This page collects calculated surface energy and work function for 9 films with (11-20) faces that contain silver. The calculations were carried out in VASP at the PBEsol level.

```
crystal           crystal structure   film  surface energy (J/m²)  work function (eV)
Ag2PdSn(11-20)                 P3m1  9.2 Å                    0.8                4.37
AgInTe2(11-20)                 R-3m  8.4 Å                    0.4                4.79
Al3Ag(11-20)                  P-6m2  4.3 Å                    1.1                4.42
Al2NiAg(11-20)                 R-3m  7.0 Å                    1.5                4.48
Ag(11-20)                      R-3m  4.3 Å                    1.2                4.38
InAg2Au(11-20)                 P3m1  4.5 Å                    0.9                4.52
CaAgAs(11-20)              P6_3/mmc  6.6 Å                    1.0                4.44
AlAg(11-20)                 WC type  4.4 Å                    1.2                4.47
In2NiAgPd(11-20)               P3m1  6.5 Å                    1.1                4.44
```

The work function of AgInTe2(11-20), 4.79 eV, is the largest value in the table. At the other end, 4.37 eV is obtained for Ag2PdSn(11-20). When the surface energy and the work function are compared across the table, no consistent relation is found. The 3 crystals that contain indium have a mean work function of 4.58 eV, the others one of 4.43 eV.